# Crystals that contain lanthanum: densities of states near the Fermi level

Using Quantum ESPRESSO with LDA, the densities of states near the Fermi level were calculated for 12 crystals that contain lanthanum. The table below shows what came out. These calculations did not relax the structures themselves. The structures had already been relaxed with r2SCAN. The mean atomic mass in the table comes from the formula of each crystal, not from the calculations.

```
crystal      structure  DOS within 0.2 eV of the Fermi level (states/eV per atom)  mean atomic mass (u)
LaB6             Pm-3m                                                      0.130                 29.11
LaCo2B2         I4/mmm                                                      0.447                 55.68
La3Ni2B2N3      I4/mmm                                                      0.373                 59.78
LaFe2Ge2        I4/mmm                                                      0.776                 79.17
LaNi2Ge2        I4/mmm                                                      0.833                 80.31
LaRhGe3           I4mm                                                      0.321                 91.94
La3Zr3In2C2      P-4m2                                                      0.564                 94.41
LaPd2Ge2        I4/mmm                                                      0.576                 99.40
La2InNi2        P4/mbm                                                      0.687                102.01
La3InN           Pm-3m                                                      0.535                109.11
LaPd5           P6/mmm                                                      0.842                111.83
LaIr5           P6/mmm                                                      1.319                183.34
```

In this table, a higher mean atomic mass mostly comes with a higher density of states near the Fermi level. We should read this as a tendency, since not every pair of crystals follows it. One exception is given by La3InN and LaNi2Ge2, with values of mean atomic mass of 109.11 u and 80.31 u and values of density of states near the Fermi level of 0.535 states/eV per atom and 0.833 states/eV per atom. Here the crystal with the higher mean atomic mass, La3InN, has the lower density of states near the Fermi level. It helps to compare groups. Among the 3 crystals that contain boron, the density of states near the Fermi level averages 0.317 states/eV per atom, whereas the remaining crystals average 0.717 states/eV per atom. The density of states near the Fermi level spans a range from 0.130 states/eV per atom for LaB6 up to 1.319 states/eV per atom for LaIr5. These are the lowest and highest values in the table.